The table below gives the calculated band gaps of 9 crystals of space group Amm2, obtained with LDA in FLEUR. Before the calculations, the structures were relaxed using PBE. The mean atomic mass is not a calculated result but follows from the formula.

| crystal | mean atomic mass (u) | band gap (eV) |
|---|---|---|
| ScNbPb2O6 | 64.8 | 2.783 |
| HfPbO3 | 86.7 | 2.569 |
| TiGeO3 | 33.7 | 2.038 |
| MgCd3S4 | 61.2 | 1.197 |
| SnPbO3 | 74.8 | 0.685 |
| ScPb2BiO6 | 76.4 | 0.000 |
| Cu3AgAu2Sn2 | 116.2 | 0.000 |
| Mg5Al3 | 25.3 | 0.000 |
| Nb5MoN6 | 53.7 | 0.000 |

The 5 crystals that contain oxygen have a mean band gap of 1.615 eV, against 0.299 eV for the rest. Across these crystals, the band gap shows no clear trend with the mean atomic mass.